Below are 16 films with (100) faces with their band gap and ionisation energy, each calculated with HSE06@PBE using GPAW. Crystal structures come from a prior relaxation with PBEsol.

| crystal | crystal structure | film | band gap (eV) | ionisation energy (eV) |
|---|---|---|---|---|
| AlGa4N5(100) | I-4 | 14.1 Å | 0.774 | 6.33 |
| RbTlO(100) | P4/nmm | 12.7 Å | 0.904 | 3.93 |
| AlGa2SbAs2(100) | Pmn2_1 | 8.2 Å | 1.481 | 5.26 |
| Bi2Se3(100) | Pnma | 17.5 Å | 1.493 | 5.60 |
| AlGa2In3P6(100) | C2 | 12.0 Å | 1.888 | 5.79 |
| K2HgO2(100) | I4/mmm | 5.8 Å | 1.911 | 4.32 |
| Ga3SbAs2(100) | Imm2 | 4.1 Å | 2.002 | 5.41 |
| Cd2PbS3(100) | Imm2 | 8.4 Å | 2.535 | 5.55 |
| MgPbO2(100) | P4/nmm | 8.0 Å | 2.807 | 5.67 |
| Ag3PS4(100) | Pmn2_1 | 11.3 Å | 2.925 | 6.36 |
| Zn2HgSeS2(100) | Imm2 | 3.9 Å | 3.035 | 6.50 |
| InHO2(100) | Pmn2_1 | 6.6 Å | 3.389 | 8.05 |
| MgZn2S3(100) | I-4m2 | 7.7 Å | 3.860 | 7.04 |
| LiZnPS4(100) | I-4 | 5.7 Å | 3.881 | 7.08 |
| LiSiNO(100) | Pca2_1 | 10.4 Å | 5.101 | 7.02 |
| CsHF2(100) | I4/mcm | 9.2 Å | 8.340 | 9.23 |

- The highest ionisation energy belongs to CsHF2(100), the lowest to RbTlO(100).
- Ionisation energy and band gap mostly rise together here.
- One exception: AlGa4N5(100) has a higher ionisation energy than K2HgO2(100) (6.33 eV against 4.32 eV), while its band gap is smaller (0.774 eV against 1.911 eV).